The minimum direct gap and effective hole mass in this table belong to 9 crystals of four elements and result from calculations with SCAN in VASP. Before these calculations, another method, PBEsol, relaxed the structures.

| crystal | minimum direct gap (eV) | hole mass (mₑ) |
|---|---|---|
| Al2Ga2InSb5 (Imm2) | 0.425 | 0.078 |
| Al2GaIn2Sb5 (Cm) | 0.503 | 0.079 |
| ZnAlInO4 (R3m) | 2.309 | 2.249 |
| MgZnCdO3 (Cm) | 1.249 | 0.675 |
| MgAlInO4 (R3m) | 3.412 | 2.547 |
| Ba2TiPbO6 (P4/mmm) | 1.427 | 1.262 |
| MgZnGe2O4 (P3m1) | 0.993 | 2.631 |
| TaSbN2O (Fmmm) | 0.410 | 0.130 |
| Al2Ga5As6P (R3m) | 1.092 | 0.150 |

Of all entries, MgAlInO4 shows the largest minimum direct gap (3.412 eV) and TaSbN2O the smallest (0.410 eV). Sort the table by minimum direct gap, and the effective hole mass mostly increases along with it. Ba2TiPbO6 and MgZnGe2O4 go against the tendency. The minimum direct gap of Ba2TiPbO6 is larger (1.427 eV, compared with 0.993 eV), and still its effective hole mass is smaller: 1.262 mₑ compared with 2.631 mₑ. Averaged over the 3 crystals that contain antimony, the minimum direct gap comes to 0.446 eV. The other crystals give a mean of 1.747 eV.